## Calculated mean nearest-neighbour distance and bulk modulus of crystals that contain niobium

Listed below are 9 crystals that contain niobium with their mean nearest-neighbour distance and bulk modulus. All values were computed with r2SCAN using the unnamed plane-wave code.

| crystal | structure | mean nearest-neighbour distance (Å) | bulk modulus (GPa) |
|---|---|---|---|
| Ta2Nb | CdI2 type | 2.8372 | 193.87 |
| Nb6AlIr | Pm-3 | 2.6284 | 199.92 |
| NbMo | Cmmm | 2.7680 | 224.17 |
| ZrNbB4 | P6/mmm | 2.0369 | 268.26 |
| Ta4NbC5 | P-6m2 | 2.2654 | 299.66 |
| TiNb3C4 | Pm-3m | 2.2242 | 302.01 |
| TiNb2N3 | P-6m2 | 2.1930 | 309.14 |
| ZrNb3N4 | P-6m2 | 2.2130 | 311.49 |
| Nb2WCN2 | P-6m2 | 2.1867 | 325.79 |

The table shows a broad inverse relation between bulk modulus and mean nearest-neighbour distance: a higher bulk modulus usually accompanies a smaller mean nearest-neighbour distance. The trend does not hold for ZrNb3N4 relative to ZrNbB4: bulk modulus 311.49 GPa against 268.26 GPa, mean nearest-neighbour distance 2.2130 Å against 2.0369 Å. The crystal with the higher bulk modulus thus has the larger mean nearest-neighbour distance. Extremes of mean nearest-neighbour distance: maximum 2.8372 Å (Ta2Nb), minimum 2.0369 Å (ZrNbB4).